The table below lists the formation energy, density of states near the Fermi level, c-axis Drude plasma energy and lattice parameter a of 11 crystals of space group R32, calculated with PBEsol in VASP.

| crystal | formation energy (eV/atom) | DOS within 0.2 eV of the Fermi level (states/eV per atom) | c-axis Drude plasma energy (eV) | a (Å) |
|---|---|---|---|---|
| InPd5 | -0.30 | 0.9 | 3.543 | 4.7993 |
| TiAl5 | -0.20 | 0.7 | 3.914 | 4.9858 |
| TaAl5 | -0.19 | 0.2 | 4.111 | 5.0058 |
| Al5Mo | -0.24 | 0.3 | 4.378 | 4.9086 |
| Al5W | -0.15 | 0.3 | 4.472 | 4.9021 |
| PtRu5 | 0.01 | 0.8 | 6.624 | 4.6824 |
| InAu5 | -0.10 | 0.3 | 7.760 | 5.0194 |
| InAg5 | -0.05 | 0.3 | 7.868 | 5.0115 |
| RhRu5 | 0.00 | 0.9 | 8.046 | 4.6600 |
| InCu5 | 0.03 | 0.3 | 8.530 | 4.5540 |
| IrRu5 | -0.04 | 0.8 | 8.541 | 4.6722 |

In most cases, the crystals with the higher formation energy also showed the higher c-axis Drude plasma energy. An exception to this was found in PtRu5 compared with InAg5: 0.01 eV/atom against -0.05 eV/atom for the formation energy, which is higher for PtRu5, but 6.624 eV against 7.868 eV for the c-axis Drude plasma energy, which is lower for PtRu5. Along InCu5 8.530 eV, InAg5 7.868 eV, InAu5 7.760 eV, with one element stepping down its group, each step lowered the c-axis Drude plasma energy.